The distance to the site's neighbours, substitution energy and change in volume per atom in this table belong to 6 silicon-doped crystals and result from calculations with PET-OMAD-S in UPET.

```
crystal	crystal structure	defect	mean distance to neighbours (Å)	substitution energy (eV)	change in volume (%)
GaN	zinc blende	Si-doped, cell of 32 atoms	1.79	-1.5	-1.220
Ga2O3	R-3c	Si-doped, cell of 40 atoms	1.83	-1.2	-1.077
KCu4As2	R-3m	Si-doped, cell of 28 atoms	2.43	0.5	-0.315
AlInAsP	Pmm2	Si-doped, cell of 32 atoms	2.48	1.7	0.762
AlAs	rock salt	Si-doped, cell of 32 atoms	2.58	0.7	-0.258
Ti4AlGeC2	P-6m2	Si-doped, cell of 32 atoms	2.87	0.1	-0.418
```

Si-doped AlInAsP has the largest change in volume per atom in the table, 0.762 %, and Si-doped GaN has the smallest, -1.220 %. Ranking by substitution energy reproduces the ranking by change in volume per atom exactly.